Crystals with the fluorite structure: lattice parameter a, band gap and density

Calculations with PBE+D2 in Quantum ESPRESSO 7.5 gave the lattice parameter a, band gap and density of 6 crystals with the fluorite structure shown in the table. Unlike the other columns, mean atomic mass does not come from the calculations but from the formula.

| crystal | a (Å) | band gap (eV) | density (g/cm³) | mean atomic mass (u) |
|---|---|---|---|---|
| SiO2 | 4.5558 | 2.1 | 4.2 | 20 |
| SrH2 | 5.8092 | 0.9 | 3.0 | 30 |
| MnCl2 | 6.3442 | 1.9 | 3.3 | 42 |
| SrCl2 | 7.0473 | 5.2 | 3.0 | 53 |
| SrF2 | 5.7905 | 7.0 | 4.3 | 42 |
| MoSi2 | 5.7833 | 0.0 | 5.2 | 51 |

- Crystals with a higher density tend to have a smaller lattice parameter a.
- One exception: density is 3.3 g/cm³ for MnCl2 and 3.0 g/cm³ for SrH2, while lattice parameter a is 6.3442 Å for MnCl2 and 5.8092 Å for SrH2, so the lattice parameter a of MnCl2 is larger despite its higher density.
- Of all entries, SrCl2 has the largest lattice parameter a, at 7.0473 Å, and SiO2 the smallest, at 4.5558 Å.